### Crystals that contain zinc compared by formation energy and band gap

Using Quantum ESPRESSO at the PBE level, the formation energy and band gap were obtained for 12 crystals that contain zinc. They are listed below. The mean atomic mass needs no calculation beyond the formula itself.

```
crystal       structure  mean atomic mass (u)  formation energy (eV/atom)  band gap (eV)
Mg2Zn5O7            R3m                    35                     −1.7532            1.1
ZnIn2Se4            I-4                    87                     −0.5979            1.0
Zn2Ga2CdGeO8         Cm                    42                     −1.4503            0.7
ZnCdPb3Se5           Cm                   119                     −0.4991            0.6
Ba3ZnP2Se        P4/mmm                    88                     −1.2324            0.4
Zn3Cd2Te3Se2        R3m                    96                     −0.5078            0.2
CaZn10Cd         P6/mmm                    67                     −0.0509            0.0
Mg2ZnCuO4           R3m                    30                     −1.7165            0.0
Mg2ZnAg3           R-3m                    73                     −0.1531            0.0
ZnCr2Te4         spinel                    97                     −0.2619            0.0
Zn2AgAuPd2        P-6m2                   108                     −0.2742            0.0
Zn2Ni3Pt           C2/m                    84                     −0.2196            0.0
```

The highest formation energy belongs to CaZn10Cd (−0.0509 eV/atom) and the lowest to Mg2Zn5O7 (−1.7532 eV/atom). There is a general tendency for the formation energy to decrease as the band gap increases. ZnCdPb3Se5 and Mg2ZnCuO4 go against this: ZnCdPb3Se5 has the larger band gap (0.6 eV against 0.0 eV), yet its formation energy is higher (−0.4991 eV/atom against −1.7165 eV/atom). Crystals that contain oxygen (3 of them) have an average formation energy of −1.6400 eV/atom, and the others one of −0.4219 eV/atom. With PBE, calculated band gaps tend to come out smaller than those measured.